This entry recorded the formation energy, mean nearest-neighbour distance and Drude plasma energy of 9 crystals that contain niobium. All values were calculated at the PBEsol level with Quantum ESPRESSO 7.5.

<table>
<tr><th>crystal</th><th>structure</th><th>formation energy (eV/atom)</th><th>mean nearest-neighbour distance (Å)</th><th>Drude plasma energy (eV)</th></tr>
<tr><td>NbVCN</td><td>R3m</td><td>-0.89</td><td>2.097</td><td>5.2</td></tr>
<tr><td>Nb2VN3</td><td>P-6m2</td><td>-1.33</td><td>2.148</td><td>1.7</td></tr>
<tr><td>Nb2AlC</td><td>R3m</td><td>-0.58</td><td>2.338</td><td>4.7</td></tr>
<tr><td>NbRuSi</td><td>half-Heusler</td><td>-0.33</td><td>2.535</td><td>4.9</td></tr>
<tr><td>NbRe</td><td>Cmme</td><td>0.00</td><td>2.694</td><td>6.8</td></tr>
<tr><td>Nb2CuRu</td><td>P4/mmm</td><td>-0.02</td><td>2.705</td><td>5.0</td></tr>
<tr><td>TaNbMo</td><td>I4mm</td><td>-0.13</td><td>2.752</td><td>7.3</td></tr>
<tr><td>TaNbMo2</td><td>Heusler</td><td>-0.16</td><td>2.765</td><td>8.2</td></tr>
<tr><td>Nb2W</td><td>I4/mmm</td><td>-0.04</td><td>2.772</td><td>7.8</td></tr>
</table>

No crystal in the table exceeded TaNbMo2 in Drude plasma energy, which came to 8.2 eV, and none fell below Nb2VN3, at 1.7 eV. The crystals with the higher Drude plasma energy generally also had the larger mean nearest-neighbour distance. The tendency did not hold for NbVCN and Nb2AlC. With a higher Drude plasma energy (5.2 eV against 4.7 eV), NbVCN nevertheless had the smaller mean nearest-neighbour distance of the two (2.097 Å against 2.338 Å).